Computed density and volume per atom for crystals of three elements

Using VASP at the PBE level, we calculated the density and volume per atom of 8 crystals of three elements. The table summarizes the results. Unlike the other columns, the mean atomic mass comes directly from the formula, not from the calculations.

| crystal | structure | density (g/cm³) | mean atomic mass (u) | volume per atom (Å³) |
|---|---|---|---|---|
| MgSi2C2 | I4/mmm | 2.2 | 20.90 | 15.6 |
| HfB5C2 | P6mm | 5.4 | 32.07 | 9.9 |
| Al5GaP6 | P3m1 | 2.6 | 32.54 | 20.9 |
| HfAl3N4 | I4/mmm | 6.8 | 39.43 | 9.6 |
| Zn2BF | Fd-3m | 2.8 | 40.14 | 23.8 |
| Hf2Al3B | Pmmm | 5.5 | 74.79 | 22.7 |
| BaPbH | P4/mmm | 5.1 | 115.18 | 37.6 |
| Sn2Te3Se | R-3m | 6.6 | 116.53 | 29.3 |

Among these crystals, the volume per atom of BaPbH is largest, at 37.6 Å³. That of HfAl3N4 is smallest, at 9.6 Å³. In most cases, the mean atomic mass is higher where the volume per atom is larger. The trend does not hold for MgSi2C2 and HfAl3N4. Although the volume per atom of MgSi2C2 is larger (15.6 Å³ versus 9.6 Å³), its mean atomic mass, 20.90 u, is lower than that of HfAl3N4, 39.43 u.